Computed change in volume per atom, substitution energy, distance to the site's neighbours and density of states near the Fermi level for point defects in crystals that contain nitrogen

Here we summarize r2SCAN calculations in VASP of the change in volume per atom, substitution energy, distance to the site's neighbours and density of states near the Fermi level for 9 point defects in crystals that contain nitrogen.

| crystal | crystal structure | defect | change in volume (%) | substitution energy (eV) | mean distance to neighbours (Å) | DOS within 0.4 eV of the Fermi level (states/eV per atom) |
|---|---|---|---|---|---|---|
| ZrN | rock salt | P-doped, cell of 32 atoms | 3.3 | 3.263 | 2.4481 | 0.3 |
| Hf8N5 | P-4m2 | P-doped, cell of 26 atoms | 3.9 | 3.132 | 2.3991 | 0.4 |
| Ti4CN3 | R-3m | Cl-doped, cell of 32 atoms | 3.3 | 2.148 | 2.3757 | 0.4 |
| Zr3HfN4 | Pm-3m | Nb-doped, cell of 32 atoms | −0.3 | 1.375 | 2.3457 | 0.3 |
| Zr3HfCN3 | P3m1 | B-doped, cell of 32 atoms | 0.8 | 1.501 | 2.3262 | 0.3 |
| Ta4N5 | I4/m | P-doped, cell of 36 atoms | 2.9 | 3.454 | 2.3056 | 0.2 |
| TiN | rock salt | O-doped, cell of 32 atoms | 0.4 | −1.635 | 2.2232 | 0.4 |
| ZrTi3N4 | Pm-3m | Mo-doped, cell of 32 atoms | −1.5 | 2.767 | 2.1503 | 0.4 |
| Ga4PN3 | P3m1 | Zn-doped, cell of 32 atoms | −0.4 | 0.036 | 2.0480 | 0.0 |

If you sort the crystals by distance to the site's neighbours, the change in volume per atom mostly increases along with it, though a few crystals break the pattern. Compare Nb-doped Zr3HfN4 and P-doped Ta4N5. The distance to the site's neighbours is larger for Nb-doped Zr3HfN4 (2.3457 Å against 2.3056 Å), but the change in volume per atom of Nb-doped Zr3HfN4 is smaller (−0.3 % against 2.9 %), contrary to the trend.

For the defect energies, the defects are neutral and atoms are exchanged with the pure elements.